## Shear modulus and transverse speed of sound for a set of crystals of four elements

For 9 crystals of four elements I calculated the shear modulus and transverse speed of sound with PET-OMAD-S, running the calculations in UPET. The table lists the results.

```
crystal,structure,shear modulus (GPa),transverse speed of sound (km/s)
Nb2V2WC5,R-3m,152,4.136
ZrTaMoSi6,P2,113,4.074
YScIn2N4,Pm,95,3.715
NaLiH4N2,Fdd2,15,3.274
HfNb2MoAs4,Pmm2,90,3.128
AlGa2In2P5,R3m,36,2.975
ZrPtSn2S8,C2/m,23,2.187
ZnCd3HgSe5,Cc,17,1.666
TiCu2HgTe4,I-42m,9,1.147
```

I find the highest transverse speed of sound for Nb2V2WC5 (4.136 km/s) and the lowest transverse speed of sound for TiCu2HgTe4 (1.147 km/s). Crystals with a higher shear modulus mostly have a higher transverse speed of sound as well. AlGa2In2P5 has a higher shear modulus than NaLiH4N2 (36 GPa against 15 GPa), yet its transverse speed of sound is lower (2.975 km/s against 3.274 km/s).